### Table: minimum direct gaps of crystals that contain nitrogen

Below are 16 crystals that contain nitrogen. Their minimum direct gaps come from calculations with PBE0, run in VASP 6.6.1. A different method, PBEsol, was used to relax the structures first. Keep in mind that the mean atomic mass is fixed by the formula. It is not an outcome of the calculations.

```json
[
  {"crystal": "ScInN2", "structure": "P-4m2", "minimum direct gap (eV)": 3.695, "mean atomic mass (u)": 46.9},
  {"crystal": "Si3N4", "structure": "P6_3/m", "minimum direct gap (eV)": 6.771, "mean atomic mass (u)": 20.0},
  {"crystal": "YSc2AlN4", "structure": "P1", "minimum direct gap (eV)": 2.257, "mean atomic mass (u)": 32.7},
  {"crystal": "GaAlN2", "structure": "P3m1", "minimum direct gap (eV)": 4.920, "mean atomic mass (u)": 31.2},
  {"crystal": "ScAlN2", "structure": "P-4m2", "minimum direct gap (eV)": 4.998, "mean atomic mass (u)": 25.0},
  {"crystal": "Y2AlInN4", "structure": "P3m1", "minimum direct gap (eV)": 2.805, "mean atomic mass (u)": 47.0},
  {"crystal": "InTlN2", "structure": "P3m1", "minimum direct gap (eV)": 0.820, "mean atomic mass (u)": 86.8},
  {"crystal": "GaAl3N4", "structure": "P-43m", "minimum direct gap (eV)": 5.387, "mean atomic mass (u)": 25.8},
  {"crystal": "Hf3Si3N8", "structure": "P-6", "minimum direct gap (eV)": 4.180, "mean atomic mass (u)": 52.3},
  {"crystal": "Lu4PN3", "structure": "Pm-3m", "minimum direct gap (eV)": 0.602, "mean atomic mass (u)": 96.6},
  {"crystal": "ScAl4GaN6", "structure": "Cm", "minimum direct gap (eV)": 5.661, "mean atomic mass (u)": 25.6},
  {"crystal": "Sc2InN3", "structure": "I4/mmm", "minimum direct gap (eV)": 2.331, "mean atomic mass (u)": 41.1},
  {"crystal": "Al3BN4", "structure": "Pm", "minimum direct gap (eV)": 6.415, "mean atomic mass (u)": 18.5},
  {"crystal": "YSc2GaN4", "structure": "C2/m", "minimum direct gap (eV)": 2.917, "mean atomic mass (u)": 38.1},
  {"crystal": "GaInB2N4", "structure": "Cm", "minimum direct gap (eV)": 3.945, "mean atomic mass (u)": 32.8},
  {"crystal": "Sc3InN4", "structure": "P4/mmm", "minimum direct gap (eV)": 2.042, "mean atomic mass (u)": 38.2}
]
```

The largest minimum direct gap in this set belongs to Si3N4, and the smallest minimum direct gap belongs to Lu4PN3. Their values are 6.771 eV and 0.602 eV. Sorting the rows by minimum direct gap reveals a pattern. Crystals whose minimum direct gap is larger tend to have a mean atomic mass that is lower, though not in every case. Not every pair fits. Compare Hf3Si3N8 (minimum direct gap 4.180 eV, mean atomic mass 52.3 u) with YSc2AlN4 (minimum direct gap 2.257 eV, mean atomic mass 32.7 u). The minimum direct gap is larger for Hf3Si3N8, and yet the mean atomic mass is higher.

We should keep one limit in mind. These calculations cannot tell us whether every crystal here can actually be made, and some exist only on paper.